The table below lists the minimum optical phonon frequency, density, mean nearest-neighbour distance and maximum zone-centre phonon frequency without LO shift of 10 crystals of three elements, all calculated with SevenNet-l3i5 in SevenNet 0.13.0.

| crystal | structure | min. optical phonon at Γ (cm⁻¹) | density (g/cm³) | mean nearest-neighbour distance (Å) | max. phonon at Γ, no LO shift (cm⁻¹) |
|---|---|---|---|---|---|
| ScAl3O6 | Cm | 140.8 | 3.5 | 1.8232 | 778.5 |
| W3MoO12 | P4 | -95.7 | 6.1 | 1.8662 | 1006.0 |
| GaAs3N4 | P3m1 | -34.8 | 4.7 | 1.9584 | 667.4 |
| Nb3CrO8 | Immm | 82.6 | 5.2 | 2.0213 | 666.6 |
| HfTiO2 | P-6 | 91.9 | 9.5 | 2.1103 | 590.0 |
| NbVN2 | Pmm2 | -108.7 | 7.1 | 2.1214 | 604.6 |
| Ti3InN2 | P6_3/mmc | 49.1 | 6.2 | 2.2445 | 568.0 |
| Al7Co4Rh | Pmmm | -38.9 | 4.9 | 2.4184 | 424.3 |
| Cu2AuSn | F-43m | 65.1 | 11.1 | 2.7795 | 125.1 |
| Zr2In3Au3 | Amm2 | 17.6 | 11.3 | 2.9734 | 172.4 |

Crystals with a higher density mostly have a larger mean nearest-neighbour distance as well. The tendency does not hold everywhere. Compare HfTiO2 and Al7Co4Rh: the density is 9.5 g/cm³ for HfTiO2 and 4.9 g/cm³ for Al7Co4Rh, while the mean nearest-neighbour distance is 2.1103 Å for HfTiO2 and 2.4184 Å for Al7Co4Rh, so the mean nearest-neighbour distance of HfTiO2 is smaller. The highest density belongs to Zr2In3Au3 (11.3 g/cm³). The lowest density belongs to ScAl3O6 (3.5 g/cm³).

In the table, a negative phonon frequency stands for an imaginary one. An imaginary frequency means that the structure is not stable in this form.